For 18 crystals of space group R-3m we compute the maximum zone-centre phonon frequencies without LO shift with MACE-MPA-0 in MACE 0.3.16. The table gives the values. We take the mean atomic mass directly from the formula, not from the calculations.

| crystal | mean atomic mass (u) | max. phonon at Γ, no LO shift (cm⁻¹) |
|---|---|---|
| CdSnTe2 | 121.58 | 116.26 |
| Zn4SnSe5 | 77.51 | 171.88 |
| Fe5Pd3Pt2 | 98.86 | 189.97 |
| Mg2BiBr | 84.37 | 191.90 |
| Zr7Co6 | 76.32 | 203.24 |
| HoScSb2 | 113.35 | 213.87 |
| ScMnIn2Ni4 | 70.54 | 214.91 |
| Mn3Ga2Co3 | 60.13 | 220.65 |
| In4AsP3 | 78.39 | 231.11 |
| Fe2Ni2Pt | 84.83 | 268.03 |
| Al5Ni2 | 36.04 | 304.29 |
| NaPt2S3 | 84.89 | 323.27 |
| VMoN2 | 43.73 | 460.37 |
| Zr3CrN4 | 47.71 | 468.27 |
| Ti3NO3 | 29.37 | 584.07 |
| AlAgO2 | 41.71 | 591.66 |
| Ca2Ga2HgO6 | 46.93 | 729.15 |
| NaHF2 | 15.50 | 1560.20 |

The maximum zone-centre phonon frequency without LO shift spans from 116.26 cm⁻¹ for CdSnTe2 to 1560.20 cm⁻¹ for NaHF2. In most cases a higher mean atomic mass comes with a lower maximum zone-centre phonon frequency without LO shift. A comparison of NaPt2S3 and Zr7Co6 runs against this tendency. NaPt2S3 has the higher mean atomic mass of the two (84.89 u against 76.32 u), while its maximum zone-centre phonon frequency without LO shift (323.27 cm⁻¹) is higher than that of Zr7Co6 (203.24 cm⁻¹).